**Calculated surface energy and mean nearest-neighbour distance for films with (110) faces**

This table holds surface energy and mean nearest-neighbour distance for 9 films with (110) faces. The values come from PET-OMAD-S calculations in UPET 0.3.1.

```
crystal,crystal structure,film,surface energy (J/m²),mean nearest-neighbour distance (Å)
CdSnAs2(110),I-42d,4.3 Å,0.5,2.57
TiTaC2(110),P4/mmm,6.6 Å,1.9,2.14
AlGaInSb2P(110),C222_1,11.5 Å,0.6,2.56
Cu2AgPt(110),Pmm2,4.4 Å,1.4,2.58
BN(110),zinc blende,8.9 Å,3.1,1.52
Rb3I2Br(110),P4/mmm,9.1 Å,0.1,3.58
CdTe(110),zinc blende,9.4 Å,0.3,2.77
ZnSe(110),zinc blende,6.1 Å,0.4,2.39
Ta2CN(110),Cmc2_1,8.2 Å,2.9,2.12
```

Mean nearest-neighbour distance and surface energy mostly move in opposite directions here. Cu2AgPt(110) runs against this: its mean nearest-neighbour distance is larger than that of ZnSe(110) (2.58 Å against 2.39 Å), but its surface energy is higher (1.4 J/m² against 0.4 J/m²).